Here you will find 19 point defects in crystals that contain indium, each with its maximum atomic spin moment, gap between filled and empty levels, distance to the site's neighbours and change in volume per atom as calculated in the unnamed code at the r2SCAN+D3(BJ) level.

```
crystal       crystal structure                      defect  max. spin moment of an atom (μB)  gap between filled and empty levels (eV)  mean distance to neighbours (Å)  change in volume (%)
YScInN3                    I4mm   C-doped, cell of 30 atoms                              0.52                                     0.240                           2.3724                   0.9
In2CdO4                  spinel  Zn-doped, cell of 56 atoms                              0.12                                     0.000                           2.0961                  -0.9
GaInO3                 P6_3/mmc  Hg-doped, cell of 40 atoms                              0.20                                     0.000                           2.2738                   0.8
In2SeS                   P6_3mc   N-doped, cell of 32 atoms                              0.51                                     0.096                           2.1662                  -2.2
InBi3Se6                     Cm  Hf-doped, cell of 30 atoms                              0.11                                     0.000                           2.7044                  -0.3
GaInF6                      R-3  Cd-doped, cell of 32 atoms                              0.18                                     0.000                           2.1429                   0.2
AlInO3                 P6_3/mmc  Mg-doped, cell of 30 atoms                              0.14                                     0.000                           2.0253                   1.9
MgInAg2F7                  Imma  Hg-doped, cell of 44 atoms                              0.34                                     0.000                           2.3127                  -0.3
GaInN2                       Cm   C-doped, cell of 36 atoms                              0.36                                     0.401                           2.0850                   0.6
Sc2GaIn2N5                   Cm   C-doped, cell of 30 atoms                              0.37                                     0.275                           2.2761                   0.9
In2S3                      R-3c  Ag-doped, cell of 40 atoms                              0.38                                     0.291                           2.5939                  -0.4
In2O3                      R-3c   P-doped, cell of 30 atoms                              0.52                                     0.165                           2.5554                   5.0
ScAlIn2O6                 P-6m2   N-doped, cell of 30 atoms                              0.65                                     2.291                           1.9712                   0.6
InGaZnO4                    R3m   N-doped, cell of 28 atoms                              0.48                                     0.000                           2.1363                   0.6
InSb                zinc blende  Ta-doped, cell of 32 atoms                              1.21                                     0.124                           2.7320                  -0.5
ScAlGa2In2N6                 Cm   C-doped, cell of 36 atoms                              0.36                                     0.193                           2.1416                   0.6
Mg2InSbN4                Pmn2_1  Ge-doped, cell of 32 atoms                              0.29                                     0.000                           1.8703                  -1.5
InSe                        R3m  Pd-doped, cell of 28 atoms                              0.37                                     0.000                           2.5070                  -1.1
In2Si2O7                   C2/m  Ti-doped, cell of 44 atoms                              0.76                                     0.452                           2.0756                  -1.1
```

The gap between filled and empty levels mostly rises along with the maximum atomic spin moment. Ta-doped InSb and C-doped GaInN2 go against this: Ta-doped InSb has a maximum atomic spin moment of 1.21 μB and C-doped GaInN2 one of 0.36 μB, but the gap between filled and empty levels is 0.124 eV for Ta-doped InSb and 0.401 eV for C-doped GaInN2, so that of Ta-doped InSb is smaller. Looking at the maximum atomic spin moment, Hf-doped InBi3Se6 is at the low end of the table with 0.11 μB and Ta-doped InSb at the high end with 1.21 μB.